## Summary of lattice parameter c and density for crystals of space group I-42d that contain nitrogen

Below are the lattice parameter c and density of 8 crystals of space group I-42d that contain nitrogen, as calculated using LDA in Quantum ESPRESSO 7.5.

| crystal | c (Å) | density (g/cm³) |
|---|---|---|
| GaAlN2 | 8.81 | 4.854 |
| MgGeN2 | 8.49 | 4.520 |
| CaTiN2 | 7.62 | 3.553 |
| TiAlN2 | 8.75 | 3.889 |
| InAlN2 | 9.13 | 5.697 |
| LiPN2 | 7.25 | 3.021 |
| NaPN2 | 6.97 | 3.227 |
| CaGeN2 | 6.98 | 4.630 |

A higher density tends to go with a larger lattice parameter c, although not in every case. This does not hold for every pair. CaGeN2 has the higher density (4.630 g/cm³ against 3.553 g/cm³ for CaTiN2), yet its lattice parameter c is smaller: 6.98 Å against 7.62 Å. At the top of the range for lattice parameter c is InAlN2, with 9.13 Å. At the bottom is NaPN2, with 6.97 Å. The 3 crystals that contain aluminium have a mean lattice parameter c of 8.90 Å, against 7.46 Å for the remainder.